## Point defects in crystals that contain indium: maximum shift of a host atom, outward shift of the neighbours and maximum gap near the Fermi level

The table lists the maximum shift of a host atom, outward shift of the neighbours and maximum gap near the Fermi level of 14 point defects in crystals that contain indium, calculated with PBEsol in GPAW.

```
crystal       crystal structure                                                                                         defect  max. shift of a host atom (Å)  mean outward shift of neighbours (Å)  max. gap near the Fermi level (eV)
VInC2                      P3m1                                                                   In vacancy, cell of 35 atoms                            0.6                                 0.130                               0.476
Al2Ga3In2As7                 Cm                                              In-on-Al antisite (site 2 of 2), cell of 28 atoms                            0.1                                 0.129                               0.400
GaInAs2                     R3m                                                            As-on-Ga antisite, cell of 28 atoms                            0.2                                 0.109                               0.403
In2CS                       R3m                                                                    C vacancy, cell of 27 atoms                            0.8                                 0.012                               0.835
ScAlInN3                   P3m1  N vacancy (next to 3 In and 3 Sc), −1.5% biaxial strain in the (0001) plane, cell of 23 atoms                            0.0                                 0.000                               1.174
In2CdSe4                    I-4                                                            In-on-Cd antisite, cell of 35 atoms                            0.1                                -0.007                               0.763
AlIn2As2P                  Imm2                                                            As-on-In antisite, cell of 30 atoms                            0.1                                -0.018                               0.525
AlInP2                    P-4m2                                                             P-on-In antisite, cell of 32 atoms                            0.1                                -0.104                               0.505
AlGa3In2As6                  Pm                                              Al-on-In antisite (site 1 of 2), cell of 24 atoms                            0.1                                -0.114                               0.326
AlIn3P4                   P-43m                                                                    P vacancy, cell of 31 atoms                            0.4                                -0.181                               1.016
NbInSi2O8                 I-4m2                                                      O vacancy (3-fold site), cell of 35 atoms                            0.7                                -0.211                               1.807
GaInSe2                       –                                             Se vacancy (next to 3 In), sheet, cell of 35 atoms                            0.3                                -0.292                               0.903
InAs                zinc blende                                                                   As vacancy, cell of 31 atoms                            0.3                                -0.311                               0.344
AlIn2As3                  I-4m2                                                                   In vacancy, cell of 29 atoms                            0.5                                -0.389                               0.326
```

The In vacancy in VInC2 has the largest outward shift of the neighbours (0.130 Å), while the In vacancy in AlIn2As3 has the smallest outward shift of the neighbours (-0.389 Å). No clear link between the outward shift of the neighbours and the maximum shift of a host atom appears in these data. A similar outward shift of the neighbours does not mean a similar maximum shift of a host atom. For the In vacancy in VInC2 and the In-on-Al antisite in Al2Ga3In2As7 the outward shift of the neighbours is 0.130 Å and 0.129 Å, but the maximum shift of a host atom is 0.6 Å and 0.1 Å.